Overview of the calculated mean nearest-neighbour distance, density of states near the Fermi level and work function of films with (11-20) faces

Calculations with PBEsol, carried out in VASP, provided the mean nearest-neighbour distance, density of states near the Fermi level and work function of the 16 films with (11-20) faces given in the table.

| crystal | crystal structure | film | mean nearest-neighbour distance (Å) | DOS within 0.2 eV of the Fermi level (states/eV per atom) | work function (eV) |
|---|---|---|---|---|---|
| TaSnS2(11-20) | P6_3/mmc | 6.6 Å | 2.48 | 0.281 | 4.23 |
| CuAg(11-20) | R-3m | 4.1 Å | 2.56 | 0.297 | 4.41 |
| AlCu(11-20) | WC type | 8.3 Å | 2.47 | 0.365 | 4.18 |
| BaAgF6(11-20) | R-3m | 11.3 Å | 2.08 | 0.460 | 7.76 |
| ScNbC2(11-20) | R-3m | 4.8 Å | 2.16 | 0.491 | 3.84 |
| ZrMoN2(11-20) | P-6m2 | 8.8 Å | 2.11 | 0.498 | 3.84 |
| ZrAs(11-20) | P6_3/mmc | 5.7 Å | 2.59 | 0.502 | 4.04 |
| InPdSn2(11-20) | P-3m1 | 6.7 Å | 2.73 | 0.536 | 4.37 |
| SiSn(11-20) | NiAs type | 5.7 Å | 2.72 | 0.551 | 4.46 |
| WMoN2(11-20) | P-6m2 | 4.3 Å | 2.07 | 0.648 | 4.33 |
| PtTe(11-20) | R-3m | 4.0 Å | 2.48 | 0.670 | 4.50 |
| CoNiO2(11-20) | R-3m | 4.2 Å | 1.78 | 1.034 | 4.70 |
| FeCo(11-20) | WC type | 6.1 Å | 2.32 | 1.099 | 4.11 |
| Zr(11-20) | – | 8 Å, Zr at the surface | 3.00 | 1.201 | 3.16 |
| NiPtRu2(11-20) | P3m1 | 5.4 Å | 2.48 | 1.581 | 4.77 |
| PtRh(11-20) | R-3m | 5.5 Å | 2.60 | 2.005 | 5.19 |

The density of states near the Fermi level ranges from 0.281 states/eV per atom for TaSnS2(11-20) to 2.005 states/eV per atom for PtRh(11-20). For the crystals in the table, the work function gives no clear indication of the density of states near the Fermi level. AlCu(11-20) and FeCo(11-20) have nearly the same work function (4.18 eV and 4.11 eV), but their densities of states near the Fermi level differ clearly (0.365 states/eV per atom and 1.099 states/eV per atom).